**Table of density and volume per atom for crystals that contain tin**

This table covers 11 crystals that contain tin. It gives their density and volume per atom, calculated with PBEsol+D3(BJ). The program was the unnamed code. The mean atomic mass is not a calculated result. It follows from the formula.

```
crystal    structure  mean atomic mass (u)  density (g/cm³)  volume per atom (Å³)
SnSb       rock salt                120.23              7.4                  27.1
SnAs       rock salt                 96.82              7.2                  22.5
SnO2          rutile                 50.24              6.9                  12.0
SnTe       rock salt                123.16              6.9                  29.7
SnO2            R-3m                 50.24              6.8                  12.3
SnO           Pmn2_1                 67.35              6.7                  16.8
SnSe       rock salt                 98.84              6.5                  25.3
SnSe2      CdI2 type                 92.22              6.4                  23.9
SnO           P4/nmm                 67.35              6.4                  17.5
SnO2        I4_1/amd                 50.24              6.2                  13.6
SnTe     zinc blende                123.16              4.8                  42.4
```

The mean atomic mass and the volume per atom tend to rise together. A higher mean atomic mass usually comes with a larger volume per atom. An exception: SnAs has a higher mean atomic mass than SnSe2 (96.82 u against 92.22 u). Its volume per atom is smaller all the same (22.5 Å³ against 23.9 Å³). Crystals that contain oxygen: 5 entries, mean volume per atom 14.4 Å³. All others: mean volume per atom 28.5 Å³. The largest volume per atom belongs to SnTe (zinc blende), at 42.4 Å³. The smallest volume per atom belongs to SnO2 (rutile), at 12.0 Å³.